Table of linear thermal expansion coefficient at 300 K, entropy at 298 K and longitudinal speed of sound, crystals of space group P6/mmm

We calculated linear thermal expansion coefficient at 300 K, entropy at 298 K and longitudinal speed of sound for 19 crystals of space group P6/mmm. The runs used PET-OMAD-S in UPET. Results are in the table.

```
crystal  linear thermal expansion at 300 K (×10⁻⁶/K)  entropy at 298 K (J/(K·mol of atoms))  longitudinal speed of sound (km/s)
Hf3AlB8                                            6                                   14.5                               7.009
YZr3B8                                             6                                   13.1                               8.892
HfTi3B8                                            6                                   10.9                               9.097
YCo3B2                                             9                                   22.0                               6.838
Ti                                                14                                   30.2                               5.946
CaPd5                                             10                                   36.9                               4.872
CaPt5                                              8                                   40.3                               4.353
HfTa3B8                                            7                                   15.7                               6.520
VB2                                                5                                   10.7                              10.653
ZrB2                                               6                                   12.7                               8.885
YRu3B2                                             8                                   25.7                               6.314
SrZn5                                             23                                   40.1                               4.100
Hf3NbB8                                            7                                   14.6                               6.971
Mg3ScB8                                            6                                   11.4                              10.805
MgTi3B8                                            7                                    9.8                              10.992
Hf3TiB8                                            6                                   13.8                               7.226
HfNb3B8                                            6                                   13.8                               7.931
Hf3TaB8                                            7                                   15.3                               6.580
LuCo3B2                                           10                                   24.2                               6.083
```

Sorting by longitudinal speed of sound roughly reverses the order by entropy at 298 K. A higher longitudinal speed of sound mostly means a lower entropy at 298 K. YZr3B8 and ZrB2 do not fit. With 8.892 km/s against 8.885 km/s, YZr3B8 has the higher longitudinal speed of sound. Its entropy at 298 K, 13.1 J/(K·mol of atoms), is nonetheless higher than that of ZrB2, 12.7 J/(K·mol of atoms).

Mean longitudinal speed of sound: 8.053 km/s for the 15 crystals that contain boron, 4.818 km/s for the rest. MgTi3B8 has the highest longitudinal speed of sound in the table, at 10.992 km/s. SrZn5 has the lowest, at 4.100 km/s.